## Calculated distance to the site's neighbours and change in volume per atom for point defects in crystals that contain niobium

For 11 point defects in crystals that contain niobium, distance to the site's neighbours and change in volume per atom were calculated with GFN1-xTB in tblite 0.8.0 and are given in the table.

| crystal | crystal structure | defect | mean distance to neighbours (Å) | change in volume (%) |
|---|---|---|---|---|
| NbSi3C4 | P3m1 | Ta-doped, cell of 32 atoms | 2.142 | -0.053 |
| TiNbS4 | Cmmm | P-doped, cell of 24 atoms | 2.418 | -0.318 |
| NbWMo2S8 | P3m1 | Sc-doped, cell of 36 atoms | 2.472 | 0.498 |
| NbMoS4 | P-6m2 | Sc-doped, cell of 24 atoms | 2.476 | 0.282 |
| NbMo3S8 | P-6m2 | 12.5% P | 2.547 | -2.669 |
| NbW2MoS8 | P-6m2 | As-doped, cell of 36 atoms | 2.554 | -1.399 |
| NbMo3Se4S4 | P3m1 | As-doped, cell of 36 atoms | 2.610 | -1.690 |
| Nb3S4 | P6_3/m | Se-doped, cell of 28 atoms | 2.648 | 0.840 |
| NbW3S8 | Pmm2 | Te-doped, cell of 24 atoms | 2.741 | 1.183 |
| NbMo3Se8 | Pmm2 | Te-doped, cell of 24 atoms | 2.746 | -0.186 |
| Nb | bcc | Ta-doped, cell of 32 atoms | 2.885 | -0.699 |

Across these crystals, the distance to the site's neighbours showed no clear dependence on the change in volume per atom. The distance to the site's neighbours ranged from 2.142 Å for Ta-doped NbSi3C4 to 2.885 Å for Ta-doped Nb.